Using SevenNet at the SevenNet-0 level, we have calculated the mean nearest-neighbour distance and surface energy of 12 films that contain germanium. The results are collected in the table below.

```
crystal          crystal structure    film  mean nearest-neighbour distance (Å)  surface energy (J/m²)
GeO2(001)                     Pbcn   4.8 Å                               1.7613                  0.573
Ge3N4(0001)                 P6_3/m   6.2 Å                               1.7969                  1.812
ZnGeO3(100)                   Pnma   5.1 Å                               1.8720                  0.652
MgGeO3(100)                   Pnma  10.3 Å                               1.8955                  1.110
Ni2SiGe(100)                Pmn2_1   6.8 Å                               2.2936                  1.274
Co3Ge2(11-20)                P-6m2   7.9 Å                               2.3470                  1.196
TiCoGe(10-10)                P-62m  21.1 Å                               2.4547                  1.948
TiVSi2Ge2(100)                  C2   6.3 Å                               2.5429                  1.226
WMoSi3Ge(010)                 Amm2   9.2 Å                               2.5488                  0.981
TiNbGe4(110)                  F222   6.6 Å                               2.5619                  1.009
NiPd2IrGe2(001)              P-4m2   6.4 Å                               2.5943                  0.939
GeTe(10-10)              NiAs type  18.4 Å                               2.9333                  0.212
```

Across the table, the surface energy spans from 0.212 J/m² in GeTe(10-10) up to 1.948 J/m² in TiCoGe(10-10). No clear relationship between the mean nearest-neighbour distance and the surface energy emerges from this table. The 3 crystals that contain titanium have a mean surface energy of 1.394 J/m², compared with 0.972 J/m² for the remainder.